Each row gives the calculated energy above the bulk and minimum direct gap for one of 11 single layers that contain phosphorus. The calculations used PBE+D3(BJ), run in VASP.

| crystal | energy above the bulk (J/m²) | minimum direct gap (eV) |
|---|---|---|
| AsP | 0.6 | 0.75 |
| P | 0.6 | 0.75 |
| Ge2AsP | 0.5 | 1.61 |
| SiGe5AsP5 | 0.5 | 1.70 |
| SiP2 | 0.4 | 1.33 |
| Si3Ge3As2P4 | 0.4 | 1.81 |
| PtPBr | 0.4 | 2.12 |
| ZnPTe3 | 0.4 | 0.56 |
| ZnAl2P2I2 | 0.3 | 1.97 |
| ZnCdP2S6 | 0.3 | 2.57 |
| LiPH2O2 | 0.2 | 5.38 |

Of all entries, LiPH2O2 has the largest minimum direct gap, at 5.38 eV. ZnPTe3 has the smallest, at 0.56 eV. Crystals with a larger minimum direct gap tend to have a lower energy above the bulk. Ge2AsP and ZnPTe3 depart from this. Ge2AsP has the larger minimum direct gap (1.61 eV against 0.56 eV), yet its energy above the bulk is higher (0.5 J/m² against 0.4 J/m²). SiGe5AsP5 and SiP2 form a further exception. Although SiGe5AsP5 has a larger minimum direct gap (1.70 eV, compared with 1.33 eV for SiP2), its energy above the bulk is higher: 0.5 J/m², compared with 0.4 J/m².